Crystals of space group I-42m that contain bismuth: computed lattice parameter a and band gap

For 9 crystals of space group I-42m that contain bismuth we compute the lattice parameter a and band gap with PBEsol in VASP. The table gives the values. We take the mean atomic mass directly from the formula, not from the calculations.

```
crystal	mean atomic mass (u)	a (Å)	band gap (eV)
Li3BiO4	37	4.58	1.393
ScAl2BiO6	40	5.19	2.644
KGe2BiO6	49	5.32	1.169
KNb2BiO6	53	5.63	0.000
LaSc2BiO6	53	5.64	2.217
KZr2BiO6	53	5.70	2.351
ZrPbBi2O6	81	5.84	0.150
GaIn3Bi4	156	6.82	0.000
NaAg2BiTe4	120	6.85	0.000
```

The table shows a tendency for the lattice parameter a to increase with the mean atomic mass. A case that does not fit is the comparison of GaIn3Bi4 (mean atomic mass 156 u, lattice parameter a 6.82 Å) with NaAg2BiTe4 (mean atomic mass 120 u, lattice parameter a 6.85 Å), where the higher mean atomic mass is accompanied by a smaller lattice parameter a. NaAg2BiTe4 has the largest lattice parameter a in the table (6.85 Å), and Li3BiO4 has the smallest lattice parameter a (4.58 Å).